For 13 crystals of two elements, the table gives the density and volume per atom as calculated with PBE in the unnamed code. Mean atomic mass is fixed by the formula and is not a result of the calculations.

| crystal | structure | density (g/cm³) | volume per atom (Å³) | mean atomic mass (u) |
|---|---|---|---|---|
| SnH7 | F-43m | 3.19 | 8.2 | 15.72 |
| BP | P4_132 | 1.84 | 18.8 | 20.89 |
| NbAl2 | P4/mmm | 3.80 | 21.4 | 48.96 |
| Zn4O | Fd-3m | 6.19 | 14.9 | 55.50 |
| Sc2I | I4/mmm | 4.50 | 26.7 | 72.27 |
| SbP | P2_1/m | 4.81 | 26.4 | 76.37 |
| Mo2Se5 | P6/mmm | 3.70 | 37.6 | 83.82 |
| La3B2 | Pm-3m | 5.32 | 27.4 | 87.67 |
| Pt2F3 | P6/mmm | 10.14 | 14.6 | 89.43 |
| La2O | I4_1/amd | 6.68 | 24.4 | 97.94 |
| OsCl | WC type | 12.36 | 15.2 | 112.84 |
| La5N | F-43m | 6.10 | 32.1 | 118.09 |
| W2Pb | P6/mmm | 16.37 | 19.4 | 191.63 |

The density ranges from 1.84 g/cm³ for BP to 16.37 g/cm³ for W2Pb. Crystals with a higher density mostly have a higher mean atomic mass as well. Zn4O and Mo2Se5 are an exception. With 6.19 g/cm³ against 3.70 g/cm³, Zn4O has the higher density, yet its mean atomic mass of 55.50 u is lower than the 83.82 u of Mo2Se5. Mo2Se5 is less dense than Zn4O despite its heavier atoms, because they take up more room (37.6 Å³ per atom against 14.9 Å³). Likewise, Pt2F3 has a higher density than La5N (10.14 g/cm³ against 6.10 g/cm³), yet its mean atomic mass is lower, at 89.43 u against 118.09 u. Although the atoms of La5N are heavier, its volume per atom of 32.1 Å³ against 14.6 Å³ for Pt2F3 more than makes up for it, so La5N is the less dense of the two.